The table below lists the minimum direct gap, electron affinity and ionisation energy of 17 films that contain oxygen, all calculated with PBE+D3 in SIESTA 5.4.2. Note for reference: the atomic positions and cells were relaxed with PBE before these calculations were run.

```
crystal          crystal structure                    film  minimum direct gap (eV)  electron affinity (eV)  ionisation energy (eV)
GeSnO4(110)                 I4_1md                   7.0 Å                     1.59                     6.3                     7.9
SnO2(0001)                  P3_221                  10.6 Å                     1.79                     5.6                     7.4
In2Si2O7(110)                 C2/m                  10.5 Å                     2.13                     5.1                     7.1
In2O3(0001)                   R-3c                   9.8 Å                     1.38                     5.1                     6.4
Ga2O3(100)                    C2/m                  12.1 Å                     1.94                     5.0                     7.0
SiO2(110)                   C222_1                  13.2 Å                     1.45                     5.0                     6.5
AlGaO3(11-20)                  R3c                   7.4 Å                     2.11                     4.9                     7.0
AlInCdO4(11-20)                R3m                   8.4 Å                     1.13                     4.7                     5.7
AlInO3(010)                     Cc                  12.3 Å                     2.06                     4.4                     6.5
Si2SeO3(001)                     –  7 Å, Se at the surface                     2.51                     3.8                     6.3
Al2O3(10-11)                  R-3c                   6.0 Å                     4.78                     3.5                     8.2
Ca2PbO4(010)                  Pbam                  14.9 Å                     1.68                     3.4                     4.9
MgZnO2(11-20)                 P3m1                   6.6 Å                     2.34                     3.2                     5.6
Mg4CdO5(010)                  Immm                   8.8 Å                     2.18                     2.7                     4.9
NaLaSeO(11-20)                 R3m                  12.0 Å                     1.93                     1.8                     3.8
CaLaAlO4(100)                 I4mm                   9.3 Å                     3.01                     1.4                     4.4
CsClO4(001)                  F-43m                   4.0 Å                     5.89                     0.6                     6.5
```

- The highest ionisation energy in the table belongs to Al2O3(10-11), at 8.2 eV, and the lowest to NaLaSeO(11-20), at 3.8 eV.
- As a general trend, a crystal with a larger electron affinity tends to have a higher ionisation energy too.
- The trend does not hold for In2O3(0001) and Al2O3(10-11). Although the electron affinity of In2O3(0001) is larger (5.1 eV against 3.5 eV), its ionisation energy of 6.4 eV is lower than the 8.2 eV of Al2O3(10-11).
- Ca2PbO4(010) also departs from the pattern when set against CsClO4(001): its electron affinity is larger (3.4 eV against 0.6 eV), yet its ionisation energy is lower (4.9 eV against 6.5 eV).